Calculated formation energy, density of states near the Fermi level and volume per atom are tabulated for 10 crystals that contain molybdenum. Calculations were done with optB88-vdW in CP2K. Mean atomic masses are taken from the formulas, not from the calculations.

<table>
<tr><th>crystal</th><th>structure</th><th>formation energy (eV/atom)</th><th>mean atomic mass (u)</th><th>DOS within 0.2 eV of the Fermi level (states/eV per atom)</th><th>volume per atom (Å³)</th></tr>
<tr><td>MoSi3C4</td><td>P3m1</td><td>0.02</td><td>29</td><td>0.26</td><td>11.13</td></tr>
<tr><td>W2MoSi5Ge</td><td>Cm</td><td>−0.11</td><td>75</td><td>0.12</td><td>14.16</td></tr>
<tr><td>W3Mo4</td><td>R-3m</td><td>0.38</td><td>134</td><td>0.80</td><td>16.37</td></tr>
<tr><td>WMoSi3Ge</td><td>Cm</td><td>−0.08</td><td>73</td><td>0.12</td><td>14.35</td></tr>
<tr><td>Al5AgWMo</td><td>P4/mmm</td><td>−0.05</td><td>65</td><td>0.19</td><td>15.74</td></tr>
<tr><td>TiTaMo</td><td>P3m1</td><td>−0.11</td><td>108</td><td>1.17</td><td>16.81</td></tr>
<tr><td>TaMoC2</td><td>P4/mmm</td><td>−0.36</td><td>75</td><td>0.47</td><td>10.89</td></tr>
<tr><td>Ta2W3Mo</td><td>Cmm2</td><td>−0.04</td><td>168</td><td>0.52</td><td>16.68</td></tr>
<tr><td>TaWMo</td><td>P3m1</td><td>−0.10</td><td>154</td><td>0.49</td><td>16.61</td></tr>
<tr><td>TiAl6Mo</td><td>C2/m</td><td>−0.37</td><td>38</td><td>0.23</td><td>15.50</td></tr>
</table>

A larger volume per atom mostly goes with a higher mean atomic mass here. Compare TiAl6Mo (volume per atom 15.50 Å³, mean atomic mass 38 u) with TaMoC2 (volume per atom 10.89 Å³, mean atomic mass 75 u). TiAl6Mo has the larger volume per atom, yet the lower mean atomic mass.